Calculated Poisson's ratio, mean nearest-neighbour distance and transverse speed of sound for crystals of space group C222

We calculated Poisson's ratio, mean nearest-neighbour distance and transverse speed of sound for 17 crystals of space group C222 with PET-OMat-S, using UPET, and put the results in the table below.

```
crystal      Poisson's ratio  mean nearest-neighbour distance (Å)  transverse speed of sound (km/s)
NiCuSn8               0.3221                               2.7512                              1.54
ZrTiNb2Si8            0.1969                               2.5709                              4.76
Fe3CoB4               0.2779                               1.9664                              4.35
Ga8AuSb               0.4148                               2.6849                              1.15
Zr3TiSi4Ge4           0.2174                               2.6703                              3.71
Zr2TiTaSi8            0.2023                               2.6081                              4.22
NbMo2Si6              0.2128                               2.5552                              4.78
Zr2CrSi6              0.2333                               2.5370                              4.15
Hg5TeSe2S2            0.3418                               2.6791                              1.41
V2Zn5In               0.4067                               2.7328                              1.43
TaNb3Si8              0.2105                               2.5667                              4.39
Al4GaInAs6            0.2557                               2.5001                              2.94
Cr2WSi6               0.2394                               2.4799                              4.45
Ga6AsP5               0.2316                               2.3933                              3.36
TaW2Ge6               0.2614                               2.6535                              2.80
Nb2CrSi6              0.2215                               2.5203                              4.74
PdPtSn8               0.3165                               2.8298                              1.58
```

Crystals with a higher Poisson's ratio mostly have a lower transverse speed of sound. One exception is Fe3CoB4 against Ga6AsP5: Fe3CoB4 has the higher Poisson's ratio (0.2779 versus 0.2316), but its transverse speed of sound is higher, 4.35 km/s versus 3.36 km/s. The range of transverse speed of sound runs from 1.15 km/s for Ga8AuSb up to 4.78 km/s for NbMo2Si6. Of the crystals listed, 8 contain silicon. Their transverse speed of sound averages 4.40 km/s, against 2.28 km/s for the remaining ones. Not all of these crystals are known to be makeable. Some exist only on paper, and calculations like these don't settle the question.